## Table of volume per atom and shortest interatomic distance for crystals with the zinc-blende structure

The volume per atom and shortest interatomic distance were calculated for 13 crystals with the zinc-blende structure. The method is PBE. The program is the unnamed code.

```
crystal  volume per atom (Å³)  shortest distance (Å)
BP                       11.8                  1.969
HgO                      18.5                  2.292
GaP                      20.9                  2.384
CdS                      26.0                  2.566
InAs                     29.6                  2.679
CdSe                     29.7                  2.683
GaSb                     30.0                  2.690
AlSb                     30.2                  2.696
HgSe                     30.7                  2.711
BiP                      34.4                  2.815
CdTe                     36.2                  2.865
BiAs                     37.7                  2.903
NaI                      46.0                  3.102
```

If the crystals are sorted by the volume per atom, they are also sorted by the shortest interatomic distance. This holds for all of them. The volume per atom is largest for NaI (46.0 Å³) and smallest for BP (11.8 Å³).

Consider CdS 26.0 Å³, CdSe 29.7 Å³, CdTe 36.2 Å³. One element goes down a group from each crystal to the next. The volume per atom rises every time. The mean volume per atom is 22.4 Å³ for the crystals that contain phosphorus. There are 3 of them. The mean for all other crystals is 31.5 Å³.